Density and volume per atom for a set of crystals of space group P3m1

The table below gives the calculated density and volume per atom of 10 crystals of space group P3m1, obtained with r2SCAN+D3(BJ) in VASP 6.6.1. The mean atomic mass is not a calculated result but follows from the formula.

| crystal | density (g/cm³) | volume per atom (Å³) | mean atomic mass (u) |
|---|---|---|---|
| TiMoSe2S2 | 5.120 | 19.776 | 61 |
| Hf2SnTeS5 | 5.935 | 23.737 | 85 |
| GaIn3TeSeS2 | 5.034 | 28.239 | 86 |
| HfTiTeSe2S | 6.218 | 24.210 | 91 |
| Sn2TeSe3 | 6.191 | 26.908 | 100 |
| NbMoTe2Se2 | 7.059 | 23.601 | 100 |
| ZrHfTeSe3 | 6.589 | 26.638 | 106 |
| Nb4Te7S | 7.075 | 25.364 | 108 |
| HgSbAs | 8.543 | 25.739 | 132 |
| HgPbTe2 | 7.184 | 38.316 | 166 |

On the whole, the density is higher where the mean atomic mass is higher. Not every pair fits. GaIn3TeSeS2 has a mean atomic mass of 86 u and TiMoSe2S2 one of 61 u, yet the density of GaIn3TeSeS2 (5.034 g/cm³) is lower than that of TiMoSe2S2 (5.120 g/cm³). HgSbAs has the highest density in the table (8.543 g/cm³), and GaIn3TeSeS2 the lowest density (5.034 g/cm³).